### Data on minimum direct gap, ionisation energy and electron affinity for films with (10-11) faces

For each of 11 films with (10-11) faces, the table gives minimum direct gap, ionisation energy and electron affinity. The values come from calculations with r2SCAN, carried out in the unnamed plane-wave code.

| crystal | crystal structure | film | minimum direct gap (eV) | ionisation energy (eV) | electron affinity (eV) |
|---|---|---|---|---|---|
| LiNbO3(10-11) | – | 9 Å, O at the surface | 4.23 | 7.61 | 3.5 |
| SrTa2O6(10-11) | P-31m | 10.4 Å | 4.92 | 7.43 | 2.6 |
| ZrGe2O6(10-11) | – | 12 Å, O at the surface | 3.82 | 7.38 | 3.6 |
| Li2Nb2SO5(10-11) | – | 9 Å, S at the surface | 2.91 | 7.26 | 4.4 |
| Li2Nb2SeO5(10-11) | – | 9 Å, Se at the surface | 2.52 | 6.95 | 4.5 |
| TiZnO3(10-11) | R-3 | 8.4 Å | 3.14 | 6.92 | 3.8 |
| Si(10-11) | P6_3/mmc | 4.4 Å, H-capped | 2.23 | 5.26 | 3.3 |
| KSbO3(10-11) | R-3 | 9.1 Å | 3.18 | 4.91 | 1.7 |
| BaCd2As2(10-11) | P-3m1 | 13.9 Å | 0.74 | 4.52 | 3.8 |
| SrMg2As2(10-11) | P-3m1 | 13.5 Å | 2.05 | 3.95 | 2.1 |
| MgZn2N2(10-11) | P-3m1 | 5.1 Å | 0.55 | 3.76 | 3.3 |

Across the table, the minimum direct gap ranges from 0.55 eV for MgZn2N2(10-11) to 4.92 eV for SrTa2O6(10-11). Where the ionisation energy is higher, the minimum direct gap is mostly larger as well. Against the trend, Li2Nb2SeO5(10-11), although its ionisation energy (6.95 eV) is higher than that of KSbO3(10-11) (4.91 eV), has a minimum direct gap of 2.52 eV, which is smaller than the 3.18 eV of KSbO3(10-11). Mean minimum direct gap: 3.53 eV for the 7 crystals that contain oxygen, 1.39 eV for the rest.